### Films with (11-20) faces that contain germanium: ionisation energy, band gap and electron affinity

This table contains calculated ionisation energy, band gap and electron affinity for 9 films with (11-20) faces that contain germanium. Method: PBE. Program: VASP. Structures: relaxed with PBEsol prior to the calculations reported here.

```
crystal          crystal structure             film  ionisation energy (eV)  band gap (eV)  electron affinity (eV)
Ge3Sn(11-20)                  P3m1  4.2 Å, H-capped                    5.33          2.525                   2.804
Si3Ge(11-20)                  P3m1  5.8 Å, H-capped                    5.16          2.174                   2.989
Ge2Sn(11-20)                  P3m1  4.2 Å, H-capped                    4.88          1.606                   3.269
SiGe(11-20)                   P3m1  5.9 Å, H-capped                    4.71          1.505                   3.203
SiGe3(11-20)                  P3m1  7.9 Å, H-capped                    4.70          1.433                   3.269
BeGeAs2(11-20)                P3m1            7.6 Å                    5.20          0.701                   4.494
GeSnTeSe(11-20)                R3m            8.3 Å                    4.61          0.598                   4.007
GeSnTeS(11-20)                 R3m            6.2 Å                    4.45          0.375                   4.073
GeSn2C(11-20)                  R3m            7.8 Å                    4.22          0.170                   4.052
```

Crystals with a larger electron affinity tend to have a smaller band gap. An exception is BeGeAs2(11-20): its electron affinity is larger than that of GeSn2C(11-20) (4.494 eV against 4.052 eV), but its band gap is larger (0.701 eV against 0.170 eV). The largest band gap in the table belongs to Ge3Sn(11-20) (2.525 eV), the smallest band gap to GeSn2C(11-20) (0.170 eV).